Calculated electron affinity and band gap for films that contain germanium

We ran PBE+D3(BJ) calculations in GPAW for 15 films that contain germanium, and the table shows the resulting electron affinity and band gap. The geometries going into these calculations come from a prior relaxation with PBEsol.

| crystal | crystal structure | film | electron affinity (eV) | band gap (eV) |
|---|---|---|---|---|
| SnGeSiC(11-20) | P3m1 | 3.7 Å | 3.937 | 0.8 |
| GeSn(11-20) | wurtzite | 6.5 Å, H-capped | 3.213 | 1.7 |
| Ge2N2O(010) | Cmc2_1 | 11.6 Å | 4.678 | 1.9 |
| Zn2GeO4(110) | I-42d | 12.6 Å | 5.411 | 2.1 |
| Ge3Sn(11-20) | R3m | 4.2 Å, H-capped | 3.050 | 1.8 |
| Cu2GeSe3(100) | Imm2 | 4.0 Å | 4.164 | 0.5 |
| GeO2(0001) | P3_121 | 5.7 Å | 5.667 | 2.2 |
| Si2Ge3C(11-20) | P3m1 | 3.7 Å | 4.243 | 0.5 |
| GeSnO4(010) | Cmmm | 13.1 Å | 6.401 | 0.9 |
| InAgGe2O6(11-20) | R-3 | 10.4 Å | 5.596 | 1.3 |
| Si2GeN4(010) | P2_1/m | 7.4 Å | 4.722 | 1.1 |
| SiGeO4(001) | P2_1/c | 7.0 Å | 4.063 | 2.9 |
| SiGe2Sn(11-20) | R3m | 8.2 Å, H-capped | 3.310 | 1.1 |
| SiGe2Pb(11-20) | R3m | 4.2 Å | 4.241 | 0.4 |
| MgGeAs2(010) | Pna2_1 | 12.6 Å | 4.065 | 1.1 |

The largest electron affinity in this set belongs to GeSnO4(010) (6.401 eV). The smallest belongs to Ge3Sn(11-20) (3.050 eV). Knowing the band gap of a crystal here tells you little about its electron affinity.